# Computed mean nearest-neighbour distance and work function of films with (11-20) faces that contain silver

The following table gives calculated mean nearest-neighbour distance and work function for 17 films with (11-20) faces that contain silver. The calculations used PBEsol as implemented in VASP.

| crystal | crystal structure | film | mean nearest-neighbour distance (Å) | work function (eV) |
|---|---|---|---|---|
| CoAgO2(11-20) | R-3m | 7.1 Å | 1.9051 | 4.58 |
| Li5Ag2Pd7(11-20) | – | 10 Å, Ag at the surface | 2.5508 | 4.55 |
| InAgSe2(11-20) | R-3m | 9.9 Å | 2.6929 | 4.73 |
| Ag(11-20) | hcp | 4.3 Å | 2.7708 | 4.41 |
| BaAgF6(11-20) | R-3m | 7.5 Å | 2.0757 | 7.64 |
| InAgSn(11-20) | P3m1 | 3.5 Å | 2.7236 | 4.38 |
| Ag2F(11-20) | CdI2 type | 7.4 Å | 2.4123 | 4.43 |
| AlAg(11-20) | R-3m | 7.3 Å | 2.7157 | 4.42 |
| CoAg(11-20) | R-3m | 9.3 Å | 2.4873 | 4.33 |
| AgBiS2(11-20) | R-3m | 6.0 Å | 2.6351 | 4.49 |
| Zn2Cd5Ag3(11-20) | – | 8 Å, Zn at the surface | 2.7343 | 4.25 |
| CdAg(11-20) | WC type | 7.5 Å | 2.8329 | 4.18 |
| AgAu2Sn(11-20) | P-6m2 | 8.4 Å | 2.7276 | 4.27 |
| InAg(11-20) | WC type | 6.4 Å | 2.7756 | 4.00 |
| Al6Ag(11-20) | R-3 | 7.5 Å | 2.7508 | 4.20 |
| InCuAg2(11-20) | P3m1 | 8.9 Å | 2.6093 | 4.23 |
| Al4Ag3(11-20) | R3m | 5.8 Å | 2.6041 | 4.23 |

Where the mean nearest-neighbour distance is larger, the work function is usually smaller. One departure from the trend concerns Ag(11-20) and InCuAg2(11-20). The mean nearest-neighbour distance is 2.7708 Å for Ag(11-20) and 2.6093 Å for InCuAg2(11-20), while the work function is 4.41 eV and 4.23 eV respectively, so the work function of Ag(11-20) is larger. Of all entries, the largest mean nearest-neighbour distance belongs to CdAg(11-20) (2.8329 Å) and the smallest mean nearest-neighbour distance to CoAgO2(11-20) (1.9051 Å).